# Calculated density of states near the Fermi level and work function of films with (110) faces

Below, 14 films with (110) faces are compared by their density of states near the Fermi level and work function, each calculated with PBEsol as implemented in SIESTA 5.4.2.

```
crystal	crystal structure	film	DOS within 0.2 eV of the Fermi level (states/eV per atom)	work function (eV)
Fe3Ni2(110)	–	8 Å, Fe at the surface	1.09	4.1
ScAg(110)	CsCl type	4.8 Å	1.21	3.0
PtSn4(110)	Ccce	5.6 Å	0.42	4.3
WSiGe(110)	I4mm	11.5 Å	0.60	4.3
TiNbCu2(110)	P4mm	6.6 Å	1.10	4.1
CoNiSi2(110)	P4/mmm	9.8 Å	0.58	4.7
TiVCN(110)	P4/mmm	10.4 Å	0.56	3.6
LiScAg2(110)	–	10 Å, Li at the surface	0.55	3.2
MnCo(110)	CsCl type	7.9 Å	1.17	4.5
TiN(110)	rock salt	7.5 Å	0.49	2.9
InN(110)	–	8 Å, In at the surface	0.24	4.4
AlNiCu2(110)	F-43m	8.1 Å	0.41	4.8
Li2AgSn(110)	F-43m	9.3 Å	0.39	4.0
Ta5RuW4(110)	–	9 Å, Ru at the surface	0.79	4.5
```

Knowing the work function of a crystal here tells us little about its density of states near the Fermi level. Among these crystals, ScAg(110) has the highest density of states near the Fermi level at 1.21 states/eV per atom, while InN(110) has the lowest at 0.24 states/eV per atom. Of the crystals in the table, 3 contain nitrogen. Their mean density of states near the Fermi level is 0.43 states/eV per atom, against 0.76 states/eV per atom for the others.